### Density, formation energy and mean nearest-neighbour distance of crystals that contain bismuth

The entries in the table are the density, formation energy and mean nearest-neighbour distance of 14 crystals that contain bismuth, computed with SevenNet-0 in SevenNet. The mean atomic mass is simply obtained from the formula, whereas the other values come from the calculations.

```
crystal              mean atomic mass (u)  density (g/cm³)  formation energy (eV/atom)  mean nearest-neighbour distance (Å)
Y2BiO2 (I4/mmm)                     83.76             6.68                       -2.71                                 2.51
Ba2TaBiO6 (P4/mmm)                  76.06             7.75                       -2.44                                 2.27
AlBiO3 (R-3)                        56.79             6.19                       -2.09                                 1.96
TaBiO4 (P-4m2)                      75.65             9.94                       -1.99                                 2.15
CuBiF4 (R-3m)                       58.09             6.54                       -1.79                                 2.34
GaBiO3 (R-3c)                       65.34             9.08                       -1.49                                 2.07
BiAsO4 (P2_1/c)                     57.98             6.85                       -1.34                                 1.83
Bi2O3 (R-3c)                        93.19             9.26                       -1.24                                 2.29
Li2Pd4BiAsO8 (P4mm)                 53.22             6.65                       -1.03                                 1.99
CuBiSeO (P4/nmm)                    91.87             8.63                       -0.68                                 2.43
Al3Ga2BiAs4 (R3m)                   72.91             4.81                       -0.33                                 2.50
Ga3Bi2As (P3m1)                    117.01             6.51                       -0.07                                 2.62
InAu3Bi2 (I4/mmm)                  187.28            11.91                       -0.03                                 2.91
Zr3Mo3Bi2 (R32)                    122.44             9.84                        0.11                                 2.81
```

The mean nearest-neighbour distance ranges from 1.83 Å for BiAsO4 to 2.91 Å for InAu3Bi2. As a rule, though not always, a crystal with a larger mean nearest-neighbour distance also has a higher mean atomic mass. An exception is found in CuBiF4 and TaBiO4, where the crystal with the larger mean nearest-neighbour distance, CuBiF4 (2.34 Å against 2.15 Å), has the lower mean atomic mass, 58.09 u against 75.65 u.